For 7 point defects in crystals that contain sulfur I calculated the change in volume per atom, substitution energy and distance to the site's neighbours with r2SCAN+rVV10, running the calculations in the unnamed code. The results are in the table that follows.

| crystal | crystal structure | defect | change in volume (%) | substitution energy (eV) | mean distance to neighbours (Å) |
|---|---|---|---|---|---|
| CuInS2 | I-42d | Fe-doped, cell of 32 atoms | -1.84 | 0.65 | 2.3044 |
| SnS2 | P6_3mc | Rh-doped, cell of 24 atoms | -4.57 | 0.56 | 2.3893 |
| HfS2 | CdI2 type | Mn-doped, cell of 27 atoms | -1.48 | 3.56 | 2.3993 |
| ZnS | P6_3mc | Ge-doped, cell of 32 atoms | 2.19 | 2.81 | 2.5495 |
| WMo3Te4S4 | P3m1 | Fe-doped, cell of 36 atoms | 0.21 | 2.43 | 2.5649 |
| WS2 | P6_3/mmc | Pb-doped, cell of 24 atoms | 4.74 | 6.89 | 2.6043 |
| PbS | rock salt | Ni-doped, cell of 32 atoms | -0.87 | 1.63 | 2.9238 |

The largest change in volume per atom in the table belongs to Pb-doped WS2, at 4.74 %, and the smallest to Rh-doped SnS2, at -4.57 %. A larger change in volume per atom usually goes with a higher substitution energy here. Compare Fe-doped WMo3Te4S4 with Mn-doped HfS2. Although Fe-doped WMo3Te4S4 has the larger change in volume per atom, 0.21 % against -1.48 %, its substitution energy of 2.43 eV is lower than that of Mn-doped HfS2, 3.56 eV.

The defect energies assume that atoms are exchanged with the pure elements, and the defects carry no charge.